The formation energy, shear modulus, longitudinal speed of sound and transverse speed of sound of 8 crystals of space group Pmma are listed in the table below. All values were calculated with PET-OMat-S in UPET.

```
crystal      formation energy (eV/atom)  shear modulus (GPa)  longitudinal speed of sound (km/s)  transverse speed of sound (km/s)
Pt2SiGe                          -0.469                 46.9                                 4.1                               1.9
CoNiAs2                          -0.266                 56.0                                 5.2                               2.7
ZrHfTiAlN                        -0.993                 84.9                                 5.8                               3.4
Al2CoNi                          -0.618                 48.4                                 6.2                               2.8
Ni3PdSiGe                        -0.380                 57.2                                 5.4                               2.6
NbVW2Si4Ge4                      -0.198                126.4                                 6.3                               3.8
SrGaSi                           -0.432                 33.8                                 4.7                               2.8
ZrPtSi2                          -0.686                 56.8                                 4.9                               2.6
```

Values of the formation energy range from -0.993 eV/atom for ZrHfTiAlN to -0.198 eV/atom for NbVW2Si4Ge4. Within this set, the formation energy cannot be inferred from the longitudinal speed of sound, as no clear trend connects the two. A mean formation energy of -0.349 eV/atom is obtained for the 3 crystals that contain germanium, and one of -0.599 eV/atom for the rest.